## Point defects in crystals that contain nitrogen and their calculated change in volume per atom, distance to the site's neighbours and density of states near the Fermi level

The table below lists the change in volume per atom, distance to the site's neighbours and density of states near the Fermi level of 9 point defects in crystals that contain nitrogen, all of which were calculated with LDA in VASP.

| crystal | crystal structure | defect | change in volume (%) | mean distance to neighbours (Å) | DOS within 0.4 eV of the Fermi level (states/eV per atom) |
|---|---|---|---|---|---|
| LaSc3N | Pm-3m | 25% O | -0.1 | 2.290 | 1.08 |
| Ti3Mo3C2N4 | P3m1 | 25% O | -0.3 | 2.147 | 0.47 |
| HfNbCN | R3m | 25% O | 0.7 | 2.332 | 0.29 |
| HfNbN2 | P-3m1 | W-doped, cell of 32 atoms | -0.4 | 2.160 | 0.26 |
| Hf3CN2 | P-3m1 | P-doped, cell of 24 atoms | 3.5 | 2.403 | 0.27 |
| WMo3N4 | P-3m1 | 25% O | 1.4 | 2.262 | 0.54 |
| MoN | P6_3mc | 12.5% Ir | 1.2 | 2.229 | 0.39 |
| GaIn5As3N3 | P31m | 20% Ge | -1.2 | 2.422 | 0.18 |
| AlInSbN | R3m | Si-doped, cell of 28 atoms | 3.6 | 2.362 | 0.22 |

We see no clear relation between the change in volume per atom and the distance to the site's neighbours in this table. The change in volume per atom ranges from -1.2 % for GaIn5As3N3 with 20% Ge up to 3.6 % for Si-doped AlInSbN.